For 11 films that contain nickel we now have work function, surface energy and density of states near the Fermi level, calculated at the PBEsol level in GPAW 26.7.0. They are all in the table.

```
crystal,crystal structure,film,work function (eV),surface energy (J/m²),DOS within 0.2 eV of the Fermi level (states/eV per atom)
CoNiPt(11-20),P3m1,6.5 Å,4.842,2.38,1.2
NiSi(001),Pnma,11.1 Å,4.496,2.17,0.4
CoNiB2(010),Amm2,8.6 Å,5.065,3.14,0.5
NiRu(110),P4/mmm,7.2 Å,5.086,2.95,1.7
BaCoNiAs2(100),I-4m2,4.0 Å,4.329,0.92,0.8
CoNiCu(100),C2/m,18.3 Å,5.312,2.58,1.0
Al4Ni3(001),C2/m,9.1 Å,4.507,1.63,0.5
VNi3(100),I4/mmm,8.7 Å,4.829,3.06,1.1
TiAl6Ni(010),C2/m,3.9 Å,4.333,1.52,0.7
Ga4Ni3(001),C2/m,9.1 Å,4.495,1.34,0.5
CoNi2Si6(001),Immm,17.0 Å,4.847,1.55,0.2
```

Roughly speaking, work function follows surface energy: a higher surface energy mostly goes with a larger work function. Compare NiSi(001) with CoNi2Si6(001): surface energy is 2.17 J/m² and 1.55 J/m², work function is 4.496 eV and 4.847 eV. So NiSi(001) has the higher surface energy but the smaller work function. CoNiB2(010) comes out with the highest surface energy, 3.14 J/m². The lowest surface energy belongs to BaCoNiAs2(100), at 0.92 J/m².